### Computed maximum atomic spin moment, degree of spin polarisation near the Fermi level and density of states near the Fermi level of crystals that contain cobalt

Below are the maximum atomic spin moment, degree of spin polarisation near the Fermi level and density of states near the Fermi level of 8 crystals that contain cobalt. These were computed, not measured. We used LDA (VWN) as run in FLEUR. A prior relaxation with PBE supplied the crystal structures. The mean atomic mass in the table followed directly from each formula.

```
crystal   structure  mean atomic mass (u)  max. spin moment of an atom (μB)  degree of spin polarisation (%)  DOS within 0.2 eV of the Fermi level (states/eV per atom)
Co2Cu        P4/mmm                  60.5                              1.74                             81.0                                                      1.505
CoPd           R-3m                  82.7                              1.92                             75.5                                                      1.207
Fe3CoB4          Pm                  33.7                              1.20                             72.7                                                      0.736
Co2CuPd        P4mm                  72.0                              1.76                             60.3                                                      0.931
Co2Rh     CdI2 type                  73.6                              1.76                             27.0                                                      1.396
CoMo3        P4/mmm                  86.7                              1.21                             17.0                                                      1.278
CoRuSiGe       P4mm                  65.2                              0.32                             11.3                                                      0.678
Fe3Co        P4/mmm                  56.6                              2.57                              4.0                                                      0.643
```

Of all the crystals, Fe3Co reached the largest maximum atomic spin moment: 2.57 μB. CoRuSiGe had the smallest maximum atomic spin moment: 0.32 μB. Knowing the maximum atomic spin moment did not help to predict the mean atomic mass here. The two were not clearly related. Fe3CoB4 and CoMo3 had nearly the same maximum atomic spin moment, 1.20 μB and 1.21 μB. Their mean atomic mass differed clearly: 33.7 u against 86.7 u.